I calculated the mean nearest-neighbour distance, effective electron mass and minimum direct gap of 17 crystals that contain tin with PBEsol, running VASP 6.6.1, and set out the values in the table below. Whether all of these crystals can be synthesised is not something these calculations reveal, and some of them exist only on paper.

```
crystal             mean nearest-neighbour distance (Å)  electron mass (mₑ)  minimum direct gap (eV)
MgSnO3 (P4mm)                                     2.007               0.205                      1.4
ZnSn2O5 (Cmcm)                                    2.015               0.213                      1.1
LiInSnO4 (Pmc2_1)                                 2.057               0.242                      0.3
SiGeSn2N4 (Pmc2_1)                                1.903               0.287                      1.3
ZrGe2SnO6 (Fm-3m)                                 2.183               0.298                      1.6
SnO2 (P6_422)                                     1.934               0.357                      2.0
SiGeSnCO8 (Imm2)                                  1.580               0.370                      2.0
CdSn3O4 (P3m1)                                    2.205               0.406                      0.7
Zn2SnO3 (Cm)                                      1.962               0.418                      1.3
SrZrSnPbO6 (I-4)                                  2.174               0.421                      3.3
Mg2SnH2O5 (Imm2)                                  1.613               0.452                      2.3
ZrSn2Pb3O9 (Amm2)                                 2.105               0.454                      2.7
ZrGe2SnO6 (Pm)                                    1.954               0.724                      2.8
Si3SnO8 (P3)                                      1.643               0.746                      3.4
Si2SnCO8 (P-4m2)                                  1.533               0.770                      3.2
Si3SnO8 (P3m1)                                    1.634               0.776                      3.2
SrSnO2 (P2_1/m)                                   2.148               0.954                      1.9
```

There is a tendency, though not a strict one, for the minimum direct gap to increase with the effective electron mass. A counterexample: SrSnO2 (effective electron mass 0.954 mₑ, minimum direct gap 1.9 eV) and SrZrSnPbO6 (effective electron mass 0.421 mₑ, minimum direct gap 3.3 eV). The effective electron mass of SrSnO2 is larger, yet its minimum direct gap is smaller.